## Crystals that contain gallium: elastic constant C11, elastic constant C44 and bulk modulus

The following table gathers 9 crystals that contain gallium, together with their elastic constant C11, elastic constant C44 and bulk modulus as calculated at the r2SCAN+D4 level in the unnamed plane-wave code.

| crystal | structure | C11 (GPa) | C44 (GPa) | bulk modulus (GPa) |
|---|---|---|---|---|
| GaAlSb2 | R3m | 107.1 | 29.9 | 56.3 |
| Ga4TeSe2S | P3m1 | 98.9 | 8.4 | 29.6 |
| Ga2TeSe | P-6m2 | 89.2 | 7.9 | 27.3 |
| GaAs | zinc blende | 119.9 | 61.5 | 74.9 |
| Ga2SeS | P-6m2 | 112.4 | 8.7 | 32.8 |
| LuGaO3 | R-3 | 324.6 | 76.7 | 195.2 |
| GaAlAs2 | R3m | 147.1 | 41.0 | 76.3 |
| AlGaS3 | R3c | 182.8 | 38.1 | 104.8 |
| Ga3InSe2S2 | P3m1 | 99.8 | 8.7 | 31.0 |

On the whole, the bulk modulus rises along with the elastic constant C11: where the elastic constant C11 is higher, the bulk modulus is usually higher too. Contrary to this tendency, Ga2SeS has a higher elastic constant C11 than GaAlSb2 (112.4 GPa against 107.1 GPa), while its bulk modulus is lower (32.8 GPa against 56.3 GPa).